# Data memo: mean nearest-neighbour distance, formation energy and density of crystals that contain niobium

This table collects mean nearest-neighbour distance, formation energy and density for 12 crystals that contain niobium, all obtained from SevenNet-0 calculations in SevenNet.

| crystal | structure | mean nearest-neighbour distance (Å) | formation energy (eV/atom) | density (g/cm³) |
|---|---|---|---|---|
| NbFe6Pb6 | P6/mmm | 2.802 | 0.4150 | 11.41 |
| Nb3Sb | Pm-3n | 2.735 | -0.2341 | 8.87 |
| Ti2TaNbCo12 | I4/mmm | 2.543 | -0.2534 | 9.43 |
| NbMoCN | P3m1 | 2.199 | -0.3726 | 8.21 |
| Zr2Nb3N5 | C2/m | 2.223 | -1.2621 | 7.62 |
| NbCu2SbO6 | R-3 | 1.999 | -1.4170 | 6.28 |
| Li6TaNb2O6 | P-31m | 1.935 | -1.7659 | 6.00 |
| Nb2SbO7F | Amm2 | 1.992 | -2.1739 | 5.23 |
| KNbO3 | R3m | 2.091 | -2.4805 | 4.38 |
| Ca2LaNbO6 | Pmm2 | 2.067 | -2.8819 | 3.80 |
| KEuHfNbO6 | P4_2/mmc | 2.200 | -2.9217 | 6.72 |
| Sr2ScNbO6 | P4/mmm | 2.161 | -3.0663 | 4.93 |

Of all entries, NbFe6Pb6 has the largest mean nearest-neighbour distance (2.802 Å). The smallest belongs to Li6TaNb2O6 (1.935 Å). Sorting by density shows a tendency: a higher density is usually paired with a larger mean nearest-neighbour distance. NbCu2SbO6 departs from the tendency relative to Sr2ScNbO6: a higher density (6.28 g/cm³ against 4.93 g/cm³) with a smaller mean nearest-neighbour distance (1.999 Å against 2.161 Å).

These calculations do not show whether all of these crystals can be made. Some exist only on paper.